The formation energy, minimum direct gap and volume per atom given here for 14 crystals that contain indium were obtained by calculation, using LDA as implemented in SIESTA. Unlike the other columns, the mean atomic mass was not calculated but taken from the formula of each crystal.

| crystal | structure | formation energy (eV/atom) | minimum direct gap (eV) | volume per atom (Å³) | mean atomic mass (u) |
|---|---|---|---|---|---|
| InAlSb2 | Pmc2_1 | -0.1168 | 0.57 | 31.19 | 96 |
| AlGaInSb3 | Imm2 | -0.1165 | 0.26 | 30.23 | 96 |
| InSbSe3 | R3m | -0.4242 | 0.59 | 25.39 | 95 |
| Al2Ga2InSb5 | Cm | -0.1299 | 0.49 | 29.52 | 92 |
| In3AsP2 | I-4m2 | -0.2079 | 0.27 | 26.01 | 80 |
| In2CuAgS4 | I-4 | -0.5914 | 0.25 | 21.82 | 66 |
| Ga2InAsP2 | Imm2 | -0.3015 | 0.71 | 22.27 | 65 |
| Y3Sc2In3N8 | Cm | -1.5622 | 1.09 | 12.68 | 51 |
| Sc2Ga2InN5 | R3m | -1.2655 | 2.10 | 10.54 | 41 |
| ScZn3InO6 | R3m | -2.3538 | 1.56 | 11.97 | 41 |
| ScAlIn2O6 | R3 | -2.8751 | 3.01 | 11.08 | 40 |
| Al2Ga2InN5 | Cm | -1.1818 | 2.01 | 11.46 | 38 |
| Sc3Zn2InO8 | R-3m | -2.9771 | 3.09 | 11.67 | 36 |
| Al3InB2N6 | Cm | -1.1346 | 1.10 | 11.40 | 25 |

The volume per atom ranges from 10.54 Å³ for Sc2Ga2InN5 to 31.19 Å³ for InAlSb2. Crystals with a larger volume per atom mostly have a higher mean atomic mass as well, though not in every case. Not every pair follows the trend. Sc3Zn2InO8, whose volume per atom is larger than that of Sc2Ga2InN5 (11.67 Å³ versus 10.54 Å³), has a mean atomic mass of 36 u, which is lower than the 41 u found for Sc2Ga2InN5. For the 4 crystals in the table that contain antimony, the volume per atom averages 29.08 Å³, while the remaining crystals average 15.09 Å³. With LDA, volumes usually come out a little smaller than measured, which makes the densities a little too high. Not every crystal here is known to be makeable. Calculations like these cannot settle that, and some of the crystals exist only on paper.